## Calculated substitution energy and maximum gap near the Fermi level of point defects in crystals that contain oxygen

The table below lists the substitution energy and maximum gap near the Fermi level of 13 point defects in crystals that contain oxygen, all calculated with PBEsol in VASP.

| crystal | crystal structure | defect | substitution energy (eV) | max. gap near the Fermi level (eV) |
|---|---|---|---|---|
| Hf3SnO8 | Immm | Bi-doped, cell of 24 atoms | 8.3 | 0.924 |
| MgAlInO4 | R3m | Hg-doped, cell of 28 atoms | 8.2 | 1.259 |
| ScInSi2O7 | C2 | Ga-doped, cell of 33 atoms | 5.6 | 3.284 |
| HfSi2SnO8 | I-4m2 | Ga-doped, cell of 36 atoms | 5.5 | 2.746 |
| SrTiO3 | cubic perovskite | Mg-doped, cell of 35 atoms | 3.3 | 1.839 |
| KLaTi2O6 | P4/mmm | Cl-doped, cell of 40 atoms | 3.2 | 1.958 |
| SbO2 | C2/c | Te-doped, cell of 36 atoms | 2.3 | 1.991 |
| Sr3Sc2Cu2S2O5 | I4/mmm | As-doped, cell of 28 atoms | 1.6 | 1.775 |
| MnSi2O5 | C2/c | Al-doped, cell of 32 atoms | 0.0 | 1.396 |
| MgZnO2 | Cm | Ga-doped, −1.5% biaxial strain in the (10-10) plane, cell of 36 atoms | -0.1 | 1.519 |
| Rb3CuO2 | P2_1/c | Ba-doped, cell of 24 atoms | -0.4 | 1.201 |
| MgZn2O3 | I-4m2 | Y-doped, −2.4% biaxial strain in the (001) plane, cell of 30 atoms | -0.5 | 1.285 |
| Na3BiO4 | P2/c | Zr-doped, cell of 32 atoms | -5.5 | 2.439 |

The highest substitution energy in the table belongs to Bi-doped Hf3SnO8 (8.3 eV), the lowest substitution energy to Zr-doped Na3BiO4 (-5.5 eV). The substitution energy and the maximum gap near the Fermi level show no obvious trend against each other in this set.

The defects are neutral, and their energies are for atoms exchanged with the pure elements.